Computed densities for a set of crystals of two elements

The table lists the densities of 8 crystals of two elements, calculated with PBE+D3(BJ) in ABINIT. The mean atomic mass was not calculated but followed directly from the formula of each crystal.

| crystal | structure | density (g/cm³) | mean atomic mass (u) |
|---|---|---|---|
| K2H | antifluorite | 1.4 | 26 |
| SnO | P4/nmm | 6.5 | 67 |
| ZrB2 | P6/mmm | 6.2 | 38 |
| NbTe | WC type | 8.7 | 110 |
| LiO | P4/mmm | 2.7 | 11 |
| NbAl3 | I4/mmm | 4.7 | 43 |
| SiP | CsCl type | 3.6 | 30 |
| NbRh | P4/mmm | 10.6 | 98 |

A tendency was seen for the density to be higher in crystals with a higher mean atomic mass. The trend was broken by K2H and LiO: although the mean atomic mass was higher for K2H (26 u) than for LiO (11 u), the density of K2H was lower, at 1.4 g/cm³ against 2.7 g/cm³.

Although the atoms of K2H are heavier, it is the less dense of the two because they take up more room, with a volume per atom of 31.49 Å³ against 7.10 Å³ for LiO. Averaged over the 3 crystals that contain niobium, the density was 8.0 g/cm³, whereas the average over the rest was 4.1 g/cm³. The highest density in the set belonged to NbRh, at 10.6 g/cm³, while K2H had the lowest density, at 1.4 g/cm³.